**Calculated band gap and ionisation energy of films with (11-20) faces**

The table that follows reports the band gap and ionisation energy of 15 films with (11-20) faces, each calculated with RPBE in GPAW. The crystal structures used here had been relaxed beforehand with a different method, PBE.

```
crystal          crystal structure                    film  band gap (eV)  ionisation energy (eV)
RbAsF6(11-20)                  R-3                  11.7 Å            5.1                     9.2
ZnBeSe2(11-20)                P3m1                   7.7 Å            2.8                     5.8
Zn2SeS(11-20)                 P3m1                   5.9 Å            2.5                     6.0
GaAlN2(11-20)                 P3m1                   9.5 Å            2.3                     5.7
GaCuPCl(11-20)                 R3m                   7.7 Å            1.9                     5.4
AlGaB2N4(11-20)               P3m1                   4.3 Å            1.6                     4.8
Ge(11-20)                 P6_3/mmc         8.1 Å, H-capped            1.5                     4.5
Al2PN(11-20)                   R3m                   6.9 Å            1.4                     5.2
HgCdSe2(11-20)                P3m1                   6.6 Å            1.4                     5.6
Pb2TeSe(11-20)                R-3m                   4.5 Å            1.4                     4.5
InN(11-20)                       –  7 Å, In at the surface            0.6                     5.2
InCuSeS(11-20)                 R3m                   6.0 Å            0.4                     4.6
TiSiC2(11-20)                 P3m1                   4.9 Å            0.4                     4.1
InCuTe2(11-20)                P3m1                   8.8 Å            0.3                     4.4
Si2GeC(11-20)                 P3m1                   8.7 Å            0.2                     4.4
```

The ionisation energy ranges from 4.1 eV for TiSiC2(11-20) up to 9.2 eV for RbAsF6(11-20). Crystals with a higher ionisation energy tend to have a larger band gap as well. The trend does not hold for InN(11-20) and Ge(11-20). Although the ionisation energy of InN(11-20), 5.2 eV, is higher than that of Ge(11-20), 4.5 eV, its band gap is smaller, at 0.6 eV against 1.5 eV.